**Calculated transverse speed of sound, elastic constant C12, volume per atom and Poisson's ratio of crystals of two elements**

Listed here are transverse speed of sound, elastic constant C12, volume per atom and Poisson's ratio for 8 crystals of two elements. They were obtained from calculations with SevenNet 0.13.0 at the SevenNet-0 level.

| crystal | structure | transverse speed of sound (km/s) | C12 (GPa) | volume per atom (Å³) | Poisson's ratio |
|---|---|---|---|---|---|
| Li5Al4 | P-3m1 | 3.1 | 28.5 | 16.092 | 0.32 |
| Y2O3 | P-3m1 | 2.6 | 137.0 | 13.915 | 0.38 |
| CuIr | WC type | 2.1 | 272.7 | 13.563 | 0.38 |
| NbZn3 | Cu3Au type | 2.1 | 111.0 | 15.376 | 0.38 |
| CoCu8 | I4/mmm | 2.0 | 101.4 | 11.732 | 0.38 |
| Fe2Ni | antifluorite | 1.7 | 115.7 | 13.309 | 0.42 |
| Nb3Bi | Pm-3n | 1.7 | 84.9 | 19.658 | 0.39 |
| CoGe2 | fluorite | 1.4 | 113.2 | 15.224 | 0.44 |

The Poisson's ratio and the transverse speed of sound broadly move in opposite directions: a higher Poisson's ratio usually comes with a lower transverse speed of sound. At the upper end of the transverse speed of sound range is Li5Al4 with 3.1 km/s. At the lower end is CoGe2 with 1.4 km/s.